For this report, 10 crystals that contain tungsten were studied. Their net spin moments per atom, as calculated with PBEsol in VASP, are shown in the table. The mean atomic mass in the table is not a result of the calculations. It follows directly from the formula of each crystal.

\begin{tabular}{lrrr}
\hline
crystal & structure & mean atomic mass (u) & net moment per atom (μB) \\
\hline
RuWO5 & P4/nmm & 52.13 & 0.02 \\
AlWMo3S8 & R3m & 58.09 & 0.02 \\
BaNiWSnO6 & F-43m & 59.46 & 0.20 \\
TiAl3Co3W & P-4m2 & 61.18 & 0.26 \\
KEuHfWO6 & F-43m & 64.94 & 0.69 \\
Ti3Co8W & R3m & 66.58 & 0.00 \\
Ta4CrW3N8 & P3m1 & 89.96 & 0.15 \\
In2FeCu4W & R-3m & 90.44 & 0.46 \\
CrWSbO & P4/nmm & 93.40 & 0.00 \\
CoAgW4 & R-3m & 150.36 & 0.06 \\
\hline
\end{tabular}

Comparing the mean atomic mass with the net spin moment per atom does not show a clear pattern in this table. Ta4CrW3N8 and In2FeCu4W have nearly the same mean atomic mass (89.96 u and 90.44 u), but their net spin moment per atom is clearly different, 0.15 μB for Ta4CrW3N8 and 0.46 μB for In2FeCu4W.